The following table holds calculated values. It gives the volume per atom, density and density of states near the Fermi level for 15 crystals that contain selenium. The calculations used PBEsol in VASP. Mean atomic mass comes directly from the formula. The calculations do not produce it.

```
crystal	structure	mean atomic mass (u)	volume per atom (Å³)	density (g/cm³)	DOS within 0.2 eV of the Fermi level (states/eV per atom)
MnHgSe2	P3m1	103	26.615	6.449	0.1
Sn2SeS	P3m1	87	26.323	5.495	0.1
Cd2TeSe	P-6m2	108	25.042	7.152	0.2
SnAs2Se4	I-4m2	83	23.873	5.808	0.3
Mg4CuSe5	I4/mmm	56	19.431	4.748	0.3
OsSe2	rutile	116	20.080	9.598	0.3
NaCu4Se3	P4/mmm	64	17.724	6.020	0.4
GaTlTeSe	P4mm	120	25.333	7.877	0.4
CdAu2GeSe4	Amm2	112	25.810	7.197	0.4
AgSe3	P4/mmm	86	21.308	6.717	0.4
In2Fe2SeC	P4mm	72	17.314	6.910	0.5
Mo4Se3	R-3m	89	16.886	8.720	0.6
TiMoSeS	P3m1	64	15.174	6.972	0.7
FePb2TeSe2	P3m1	126	25.418	8.229	0.9
SmAsSe	P4/nmm	101	22.418	7.512	2.8
```

The density ranges from 4.748 g/cm³ for Mg4CuSe5 to 9.598 g/cm³ for OsSe2. As a rule, a higher density goes with a higher mean atomic mass in this table.

TiMoSeS and Sn2SeS form an exception. TiMoSeS has the higher density of the two, with 6.972 g/cm³ against 5.495 g/cm³. Its mean atomic mass, however, is lower, with 64 u against 87 u. Sn2SeS has heavier atoms than TiMoSeS. One might expect it to be denser. Yet its volume per atom is 26.323 Å³, while that of TiMoSeS is 15.174 Å³. Because density is mean atomic mass over volume per atom, the extra room makes Sn2SeS less dense.